## Calculated values of minimum direct gap, shear modulus and Poisson's ratio for crystals of space group Pnnm

For 11 crystals of space group Pnnm, the minimum direct gap, shear modulus and Poisson's ratio were calculated with PBEsol using the unnamed code. The results are given in the table below.

| crystal | minimum direct gap (eV) | shear modulus (GPa) | Poisson's ratio |
|---|---|---|---|
| CaI2 | 3.3 | 8.55 | 0.30 |
| CaBr2 | 4.5 | 10.38 | 0.29 |
| CaCl2 | 5.4 | 12.41 | 0.26 |
| InSe | 1.0 | 19.13 | 0.25 |
| InS | 1.5 | 20.63 | 0.24 |
| MgCl2 | 4.8 | 22.02 | 0.25 |
| CaF2 | 6.8 | 23.81 | 0.34 |
| MgNb2S4 | 0.9 | 59.11 | 0.24 |
| RuP2 | 1.0 | 147.59 | 0.21 |
| OsP2 | 1.1 | 164.41 | 0.21 |
| FeP2 | 0.7 | 166.88 | 0.18 |

On the whole, the Poisson's ratio and the minimum direct gap rose together: crystals whose Poisson's ratio was higher mostly also had a larger minimum direct gap. For CaI2 and CaCl2, the relation was reversed: CaI2 had the higher Poisson's ratio (0.30, compared with 0.26), yet its minimum direct gap (3.3 eV) was smaller than that of CaCl2 (5.4 eV). A mean minimum direct gap of 5.0 eV was found for the 4 crystals that contain calcium, against 1.6 eV for the others.